Data set of change in volume per atom and distance to the site's neighbours for point defects in crystals that contain silicon

Here you will find calculated values of the change in volume per atom and distance to the site's neighbours for 18 point defects in crystals that contain silicon. The calculations were done with PET-OMat-S in UPET 0.3.1.

| crystal | crystal structure | defect | change in volume (%) | mean distance to neighbours (Å) |
|---|---|---|---|---|
| SiC | wurtzite | N-doped, cell of 36 atoms | -0.69 | 1.9157 |
| SiO2 | rutile | Au-doped, cell of 48 atoms | 3.39 | 1.9980 |
| TiSi2C3 | P3m1 | Ta-doped, cell of 48 atoms | 0.36 | 2.0308 |
| WSiC2 | P3m1 | 12.5% In | 1.74 | 2.2022 |
| TaIrSi | Pnma | Ni-doped, cell of 24 atoms | -1.05 | 2.3667 |
| CaSi2 | R-3m | Al-doped, cell of 24 atoms | 1.16 | 2.4170 |
| SiGe | Pmma | Al-doped, −1.2% biaxial strain in the (100) plane, cell of 32 atoms | 0.54 | 2.4380 |
| SiGe3 | P6_3mc | Ga-doped, cell of 32 atoms | 0.10 | 2.4466 |
| TiNiSi4 | R-3m | Pd-doped, cell of 24 atoms | 2.50 | 2.4686 |
| Ni3PtSiGe | P3m1 | 25% Pd | -0.79 | 2.5572 |
| Ni4Si3Ge | Pmm2 | 16.7% As | 2.53 | 2.5573 |
| Si3Ge8Sn5 | Pm | 6.25% P | -0.21 | 2.5625 |
| Si3Sn | P-4m2 | 10% In | 0.07 | 2.5696 |
| Si4GeSn3 | P-43m | 25% Ga | 1.85 | 2.6155 |
| Co3RuSi4 | R3 | 6.25% Al | 0.45 | 2.6237 |
| PdPtSi2 | P2_1/m | 12.5% Al, −2% biaxial strain in the (100) plane | 0.13 | 2.6338 |
| Si3Pb | R3m | 4.76% As | 0.81 | 2.6421 |
| LiAlSi | P4/nmm | 25% Cd | 3.31 | 2.8895 |

In this table, the distance to the site's neighbours and the change in volume per atom show no clear relation to each other. The largest distance to the site's neighbours in the table belongs to LiAlSi with 25% Cd, at 2.8895 Å. The smallest belongs to N-doped SiC, at 1.9157 Å. Au-doped SiO2 and Ta-doped TiSi2C3 are a useful pair to compare. Their distance to the site's neighbours is nearly equal, 1.9980 Å and 2.0308 Å, while the change in volume per atom differs clearly, 3.39 % and 0.36 %.